**Gap between filled and empty levels and maximum atomic spin moment of point defects in crystals that contain magnesium**

The following 8 point defects in crystals that contain magnesium are listed with their gap between filled and empty levels and maximum atomic spin moment, as calculated with WC in the program SIESTA. The crystal structures had been relaxed with r2SCAN before these calculations.

| crystal | crystal structure | defect | gap between filled and empty levels (eV) | max. spin moment of an atom (μB) |
|---|---|---|---|---|
| MgCdSiSnO6 | R3 | Mg vacancy, cell of 69 atoms | 0.00 | 0.113 |
| Mg6ZnCdO8 | P2/m | Mg vacancy (site 4 of 4), cell of 31 atoms | 0.00 | 0.245 |
| Mg2Zn3O5 | Cm | 16.7% Au | 0.05 | 0.323 |
| K2MgZnF6 | Fm-3m | 25% Tl | 0.21 | 0.381 |
| MgInBr3 | Pnma | 4.17% Te | 0.16 | 0.431 |
| Mg2CdSe3 | Cc | P-doped, cell of 36 atoms | 0.18 | 0.529 |
| MgTiO3 | R-3 | 8.33% P | 0.56 | 0.606 |
| Mg5Te3Se2 | R-3m | Mn-doped, cell of 30 atoms | 0.46 | 4.554 |

Crystals with a larger gap between filled and empty levels tend to have a larger maximum atomic spin moment as well. K2MgZnF6 with 25% Tl and MgInBr3 with 4.17% Te go against this tendency. The gap between filled and empty levels of K2MgZnF6 with 25% Tl is larger (0.21 eV against 0.16 eV), while its maximum atomic spin moment is smaller: 0.381 μB against 0.431 μB. The largest maximum atomic spin moment in the table belongs to Mn-doped Mg5Te3Se2 (4.554 μB), the smallest to the Mg vacancy in MgCdSiSnO6 (0.113 μB).